**Results for crystals of space group Cc: formation energy and band gap**

For 9 crystals of space group Cc, the table gives the formation energy and band gap, all calculated in GPAW at the r2SCAN level.

```
crystal,formation energy (eV/atom),band gap (eV)
SiGeSnTe6,-0.03,0.526
Cu2HgSiTe3Se,-0.11,0.000
Al3Sb2As,-0.38,1.521
AlIn2P3,-0.50,1.883
AlAuSeS,-0.72,1.868
AlAgSeS,-0.83,2.109
AlCuSeS,-0.87,1.892
Nb3AsP2,-1.00,0.000
TaNb3P4,-1.09,0.000
```

- Here the band gap doesn't follow a steady trend as one element moves down its group: AlCuSeS 1.892 eV, AlAgSeS 2.109 eV, AlAuSeS 1.868 eV.
- The band gap doesn't follow the formation energy in any obvious pattern across this table.
- On average, the band gap is 1.855 eV for the 5 crystals that contain aluminium and 0.132 eV for the rest.